### Calculated lattice parameter c, mean nearest-neighbour distance and formation energy for crystals of space group Pnnm that contain boron

This table records the lattice parameter c, mean nearest-neighbour distance and formation energy obtained for 7 crystals of space group Pnnm that contain boron. All values were calculated with PET-OMat-S in UPET.

| crystal | c (Å) | mean nearest-neighbour distance (Å) | formation energy (eV/atom) |
|---|---|---|---|
| FeB4 | 3.008 | 1.76 | -0.18 |
| CrB4 | 2.861 | 1.80 | -0.28 |
| RuB4 | 3.180 | 1.80 | 0.00 |
| Rh2B | 3.105 | 2.10 | -0.27 |
| Pt2B | 3.293 | 2.16 | -0.26 |
| Ag2B | 3.640 | 2.22 | 0.76 |
| In2B | 3.760 | 2.44 | 0.61 |

Ag2B had the highest formation energy in the table (0.76 eV/atom), and CrB4 had the lowest formation energy (-0.28 eV/atom). Crystals with a higher formation energy mostly had a larger lattice parameter c as well. One exception was FeB4: its formation energy was higher than that of Rh2B (-0.18 eV/atom against -0.27 eV/atom), yet its lattice parameter c was smaller (3.008 Å against 3.105 Å).